The table below gives the volume per atom and formation energy of 10 crystals that contain barium, as calculated with SevenNet-0 in SevenNet 0.13.0.

| crystal | structure | volume per atom (Å³) | formation energy (eV/atom) |
|---|---|---|---|
| BaSrTi2O6 | P4mm | 13.0 | -3.16 |
| Ba3HfAl2O8 | Cm | 13.8 | -2.95 |
| Ba3Zr2SnO9 | Cmmm | 15.2 | -2.94 |
| BaCaTi2O6 | Pmm2 | 12.8 | -3.12 |
| Ba2CrHgS4 | P4/mmm | 29.7 | -1.27 |
| BaO | rock salt | 22.0 | -2.56 |
| Ba3N | P6_3/mcm | 47.4 | -0.39 |
| Ba3ZrTiSnO9 | Amm2 | 14.4 | -2.88 |
| BaSeO4 | F-43m | 18.9 | -1.54 |
| Ba2BiSbS6 | C2/m | 27.6 | -0.98 |

A tendency can be seen for the volume per atom to be larger where the formation energy is higher. Against this tendency, BaCaTi2O6 has a higher formation energy than BaSrTi2O6 (-3.12 eV/atom against -3.16 eV/atom) and still a smaller volume per atom (12.8 Å³ against 13.0 Å³). The 7 crystals that contain oxygen have a mean formation energy of -2.74 eV/atom, and the others one of -0.88 eV/atom.